Each of the 12 films with (111) faces in the table has been treated with HSE06@PBE in GPAW, and the minimum direct gap and electron affinity given there are the results of these calculations. For the structures themselves, a prior relaxation with PBEsol was used.

```
crystal	crystal structure	film	minimum direct gap (eV)	electron affinity (eV)
Na3AgO2(111)	–	13 Å, Ag at the surface	1.5	4.05
Cs2TeI6(111)	Fm-3m	13.4 Å	2.1	4.08
Cs2SnBr6(111)	Fm-3m	18.7 Å	2.5	4.54
Cs2ZrI6(111)	Fm-3m	13.3 Å	3.1	3.08
Na2S(111)	–	11 Å, Na at the surface	3.4	1.42
C(111)	diamond	12.3 Å, H-capped	3.4	0.72
Na3LiO2(111)	–	13 Å, Li at the surface	3.6	1.89
Li2Te(111)	antifluorite	14.9 Å	3.8	1.54
SnF2(111)	fluorite	10.0 Å	4.3	2.33
Mg2OsH6(111)	Fm-3m	3.8 Å	5.1	1.04
PbF2(111)	fluorite	6.8 Å	6.0	1.81
SrF2(111)	fluorite	13.3 Å	8.5	1.04
```

The electron affinity ranges from 0.72 eV for C(111) to 4.54 eV for Cs2SnBr6(111). Broadly speaking, minimum direct gap and electron affinity move in opposite directions: the crystals whose minimum direct gap is larger mostly show a smaller electron affinity. The tendency is not without exceptions. Thus PbF2(111) has a larger minimum direct gap than C(111) (6.0 eV against 3.4 eV), yet its electron affinity is larger: 1.81 eV compared with 0.72 eV. Averaged over the 3 crystals that contain caesium, the electron affinity is 3.90 eV, whereas the others average 1.76 eV.